# Computed elastic constant C11 and elastic constant C44 of crystals of three elements

This table collects calculated values of elastic constant C11 and elastic constant C44 for 10 crystals of three elements. The calculations used MACE-MPA-0 as implemented in MACE.

```
crystal                    C11 (GPa)  C44 (GPa)
ZnNiBi2 (P-3m1)                 95.6         36
AlPSe4 (I-4)                    33.2         16
CaTa2Pb2 (P4/nmm)               62.3         42
Al2RhMo (P4/mmm)               277.0        100
NbMoSi (P3m1)                  186.3         17
W2Mo3N5 (P-6m2)                698.0        186
Zn2RhRu (Heusler)              207.1        100
MgPbO3 (cubic perovskite)      262.0         29
Co2RhMo (P4/mmm)               378.4        166
Mg2PbP2 (P-4m2)                 80.9          5
```

As a rule, a higher elastic constant C44 goes with a higher elastic constant C11, though the rule need not hold for every pair. CaTa2Pb2 and NbMoSi form an exception. The elastic constant C44 of CaTa2Pb2 (42 GPa) is higher than that of NbMoSi (17 GPa). Even so, the elastic constant C11 of CaTa2Pb2 (62.3 GPa) is lower than that of NbMoSi (186.3 GPa).